Below are the calculated electron affinity and ionisation energy of 8 films with (100) faces. The calculations used revPBE as implemented in VASP 6.6.1. Structural relaxation was carried out in advance with PBEsol, and the values were calculated for those structures.

```
crystal          crystal structure                    film  electron affinity (eV)  ionisation energy (eV)
NaCuSe(100)                 P4/nmm                   6.0 Å                   2.917                   3.323
YAlO3(100)                    Pnma                  10.7 Å                   2.489                   6.133
SiGe(100)                     Iba2         6.8 Å, H-capped                   3.596                   4.168
Cs3H3Br2F4(100)                  –  9 Å, Br at the surface                   1.883                   6.189
Cs2LiVS4(100)                 Fddd                   4.4 Å                   3.578                   3.616
CsHF2(100)                       –   9 Å, F at the surface                   0.967                   7.304
TiO2(100)                     Pbcn                   9.1 Å                   5.157                   7.635
CaLi2SiO4(100)               I-42m                  12.6 Å                   2.647                   6.732
```

Among these crystals, TiO2(100) has the highest ionisation energy, 7.635 eV, and NaCuSe(100) has the lowest, 3.323 eV. In this table, electron affinity and ionisation energy show no clear relation to each other. The 3 crystals that contain oxygen have a mean ionisation energy of 6.833 eV, compared with 4.920 eV for the others.